Calculated maximum zone-centre phonon frequency without LO shift and mean nearest-neighbour distance for a set of crystals that contain magnesium

This screening covered 15 crystals that contain magnesium. Their maximum zone-centre phonon frequency without LO shift and mean nearest-neighbour distance were computed with PET-MAD-S 1.6 in UPET and are collected in the table.

\begin{tabular}{lrrr}
\hline
crystal & structure & max. phonon at Γ, no LO shift (cm⁻¹) & mean nearest-neighbour distance (Å) \\
\hline
MgBeC4 & Cmmm & 1963.98 & 1.493 \\
MgSiN2 & R3m & 1070.15 & 1.780 \\
MgPt3N3F3 & Pm & 837.15 & 1.905 \\
MgCdSn2O6 & R3 & 638.14 & 2.065 \\
Mg4TiN4 & P-43m & 629.74 & 2.074 \\
MgZn3Se2S2 & P3m1 & 369.51 & 2.400 \\
MgCd3Se2S2 & Cm & 337.83 & 2.528 \\
Y2Mg3Zn5 & Amm2 & 315.85 & 2.666 \\
MgZn5Pb2Te8 & P3m1 & 265.67 & 2.724 \\
Mg2Pb2TeSe3 & P3m1 & 287.24 & 2.748 \\
MgCdTe2 & P-4m2 & 254.97 & 2.806 \\
Li2MgCd & Heusler & 349.34 & 2.870 \\
CaMg2Bi2 & P-3m1 & 230.15 & 3.005 \\
MgPb3Te2Se2 & R3m & 219.74 & 3.038 \\
LuMg & CsCl type & 219.73 & 3.211 \\
\hline
\end{tabular}

Sorting the table by mean nearest-neighbour distance shows the maximum zone-centre phonon frequency without LO shift mostly decreasing as the mean nearest-neighbour distance increases. The trend has exceptions. Li2MgCd has a larger mean nearest-neighbour distance than MgZn5Pb2Te8 (2.870 Å against 2.724 Å), yet its maximum zone-centre phonon frequency without LO shift, 349.34 cm⁻¹, is higher than that of MgZn5Pb2Te8, 265.67 cm⁻¹.